## Computed mean nearest-neighbour distance and transverse speed of sound of selected crystals that contain cadmium

The following table summarises mean nearest-neighbour distance and transverse speed of sound for 15 crystals that contain cadmium. The values were computed in GPAW at the PBEsol level. Mean atomic masses are given for reference and were obtained from the formulae, not from the calculations.

\begin{tabular}{lrrr}
\hline
crystal & mean nearest-neighbour distance (Å) & mean atomic mass (u) & transverse speed of sound (km/s) \\
\hline
In2CdSiAs4 (I-42m) & 2.469 & 84 & 2.34 \\
Lu2CdS4 (spinel) & 2.559 & 84 & 2.02 \\
CdSe (rock salt) & 2.810 & 96 & 2.08 \\
CdPbSe2 (P4/mmm) & 2.928 & 119 & 1.86 \\
CsCdI3 (cubic perovskite) & 3.190 & 125 & 1.44 \\
Li2CdCl4 (spinel) & 2.486 & 38 & 1.88 \\
Cd2HgSe2S (I-4m2) & 2.586 & 103 & 1.57 \\
Cs2CdPbBr6 (Fm-3m) & 3.008 & 106 & 1.41 \\
AlCd2CuTe4 (I-42m) & 2.636 & 103 & 1.81 \\
KLiCdTe2 (I-4m2) & 3.015 & 83 & 1.34 \\
MgCd2SeS2 (P3m1) & 2.503 & 65 & 1.98 \\
Y4Cd3Hg (Im-3m) & 3.186 & 112 & 1.95 \\
Cd2TeS (P-4m2) & 2.612 & 96 & 1.67 \\
ZnCd2SeS2 (P3m1) & 2.465 & 72 & 2.02 \\
ZnCd3S4 (P-43m) & 2.405 & 66 & 2.10 \\
\hline
\end{tabular}

Values of the transverse speed of sound range from 1.34 km/s for KLiCdTe2 to 2.34 km/s for In2CdSiAs4. On the whole, the mean nearest-neighbour distance is smaller where the transverse speed of sound is higher, although the tendency is not strict. One departure from this is found for CdSe compared with Li2CdCl4. The transverse speed of sound is higher for CdSe (2.08 km/s against 1.88 km/s), but the mean nearest-neighbour distance is larger (2.810 Å against 2.486 Å). Likewise, the tendency is not followed by Y4Cd3Hg and Cd2HgSe2S. A higher transverse speed of sound is found for Y4Cd3Hg than for Cd2HgSe2S (1.95 km/s and 1.57 km/s, respectively), while the mean nearest-neighbour distance of Y4Cd3Hg, at 3.186 Å, is larger than that of Cd2HgSe2S, at 2.586 Å. If the table is divided, the 3 crystals that contain tellurium give a mean transverse speed of sound of 1.61 km/s, and the others give 1.89 km/s. For MgCd2SeS2 (1.98 km/s) and Y4Cd3Hg (1.95 km/s), the transverse speed of sound is nearly the same, whereas the mean nearest-neighbour distance is 2.503 Å for the former and 3.186 Å for the latter.